Maximum zone-centre phonon frequency without LO shift and lattice parameter a of crystals of space group P-4m2 that contain lead

Below are 6 crystals of space group P-4m2 that contain lead with their maximum zone-centre phonon frequency without LO shift and lattice parameter a. We computed them with LDA, using CP2K 2026.2. Unlike the other columns, the mean atomic mass follows directly from the formula.

\begin{tabular}{lrrr}
\hline
crystal & max. phonon at Γ, no LO shift (cm⁻¹) & a (Å) & mean atomic mass (u) \\
\hline
GePbC2 & 664.75 & 3.39 & 75.96 \\
ZnPbTe2 & 167.06 & 4.44 & 131.94 \\
ZnPbSe2 & 193.61 & 4.16 & 107.63 \\
SiGe2Pb & 365.91 & 4.09 & 95.14 \\
Pb2SO & 259.64 & 4.52 & 115.61 \\
HgPbS2 & 257.79 & 4.30 & 117.98 \\
\hline
\end{tabular}

Pb2SO has the largest lattice parameter a, at 4.52 Å. GePbC2 has the smallest lattice parameter a, at 3.39 Å. Crystals with a larger lattice parameter a mostly have a higher mean atomic mass as well. The trend fails for Pb2SO and ZnPbTe2. Pb2SO has the larger lattice parameter a of the two, 4.52 Å against 4.44 Å. Still, its mean atomic mass is lower, at 115.61 u against 131.94 u.